Below are 9 point defects in crystals that contain zirconium. For each one the table gives the density of states near the Fermi level and defect formation energy, as calculated with PBE in VASP.

```
crystal	crystal structure	defect	DOS within 0.4 eV of the Fermi level (states/eV per atom)	defect formation energy (eV)
ZrB2	P6/mmm	Zr vacancy, cell of 23 atoms	0.185	5.757
ZrHfTi2W8	P3m1	Ti vacancy (next to 3 Ti, 12 W and 1 Zr), cell of 35 atoms	0.736	5.527
ZrTi3N4	Cmmm	N interstitial, cell of 33 atoms	0.386	3.233
ZrRe2	P6_3/mmc	Re vacancy (site 1 of 2), cell of 35 atoms	0.897	2.184
ZrHf6TiC2N6	Pm	C vacancy (site 1 of 2), cell of 31 atoms	0.332	2.050
ZrN	I4/mmm	H interstitial, −3% biaxial strain in the (001) plane, cell of 33 atoms	0.297	1.675
ZrOs	CsCl type	Zr-on-Os antisite, cell of 32 atoms	0.425	0.941
ZrTiSi4	F222	Ti-on-Zr antisite, cell of 36 atoms	0.369	-0.046
ZrTiCrN3	P3m1	Ti-on-Cr antisite, cell of 24 atoms	0.401	-2.390
```

No clear pattern connects density of states near the Fermi level with defect formation energy across the table.

Defects are treated as neutral, with energies taken relative to the pure elements as the source and sink of atoms.